Crystals that contain sulfur: computed maximum zone-centre phonon frequency without LO shift and elastic constant C12

Calculated values of the maximum zone-centre phonon frequency without LO shift and elastic constant C12 are reported for 13 crystals that contain sulfur. All calculations were performed with the unnamed plane-wave code at the PBE+D3(BJ) level.

```
crystal            max. phonon at Γ, no LO shift (cm⁻¹)  C12 (GPa)
CrMoS4 (P-6m2)                                      500         53
Zr2CS2 (I4/mmm)                                     522         95
Al4Se3S (P3m1)                                      470         26
ReTeS (P-6m2)                                       365         68
W2Se3S (P-3m1)                                      413         40
ReMo3S8 (P-6m2)                                     467         35
ZrMoS4 (P-6m2)                                      425         70
ZrS2 (CdI2 type)                                    324         26
HfMoS4 (P-6m2)                                      428         68
TaMoSe2S2 (P-6m2)                                   390         50
In8Se5S3 (P3m1)                                     268         23
Ti2CS2 (I4/mmm)                                     584         87
ZrTiSe2S2 (P3m1)                                    342         24
```

With 95 GPa, the elastic constant C12 of Zr2CS2 is the highest in the set. The lowest elastic constant C12, 23 GPa, is calculated for In8Se5S3. A broad positive correlation between elastic constant C12 and maximum zone-centre phonon frequency without LO shift is observed, with a higher elastic constant C12 mostly going together with a higher maximum zone-centre phonon frequency without LO shift. This tendency is not followed by ReTeS and Al4Se3S. Although the elastic constant C12 of ReTeS is higher (68 GPa against 26 GPa), its maximum zone-centre phonon frequency without LO shift of 365 cm⁻¹ is lower than the 470 cm⁻¹ of Al4Se3S. The trend is also broken by ZrMoS4 and CrMoS4, since the elastic constant C12 of ZrMoS4 (70 GPa) is higher than that of CrMoS4 (53 GPa), while the maximum zone-centre phonon frequency without LO shift of ZrMoS4 (425 cm⁻¹) is lower than that of CrMoS4 (500 cm⁻¹). Averaged over the 5 crystals that contain selenium, the elastic constant C12 amounts to 33 GPa. The average over the rest of the table is 63 GPa.